Calculated values of band gap and ionisation energy for 14 films that contain silicon follow. Method: HSE06@PBE, program: GPAW. Structures were relaxed beforehand with r2SCAN.

```
crystal        crystal structure              film  band gap (eV)  ionisation energy (eV)
Rb2SiF6(110)               Fm-3m            12.2 Å          8.729                    9.87
Cs2SiF6(110)               Fm-3m             6.3 Å          8.404                    9.47
Li2SiO3(110)              Cmc2_1             4.7 Å          5.442                    6.91
Si2N2O(110)               Cmc2_1            18.9 Å          5.294                    7.67
SiGeO4(100)                 Cmmm            15.2 Å          4.820                    9.35
MgSiN2(010)               Pna2_1             9.7 Å          4.252                    6.39
HfSiO4(010)                 Cmmm            13.1 Å          3.584                    8.48
GeSiC2(100)                P-4m2   7.9 Å, H-capped          3.045                    5.30
SiGe5(100)                 I-4m2   6.0 Å, H-capped          2.124                    4.94
SiSn(11-20)             wurtzite   8.5 Å, H-capped          2.069                    5.07
Si2Ge3Sn(100)              I-4m2   6.1 Å, H-capped          1.683                    4.78
SiGe(110)            zinc blende   9.8 Å, H-capped          1.674                    4.81
HfSiC2(11-20)               P3m1             5.0 Å          1.148                    3.99
Si5Sn(010)                  Imm2  17.8 Å, H-capped          1.094                    4.54
```

Crystals with a larger band gap mostly have a higher ionisation energy as well. Li2SiO3(110) and SiGeO4(100) go against this: Li2SiO3(110) has the larger band gap (5.442 eV against 4.820 eV), yet its ionisation energy is lower, 6.91 eV against 9.35 eV.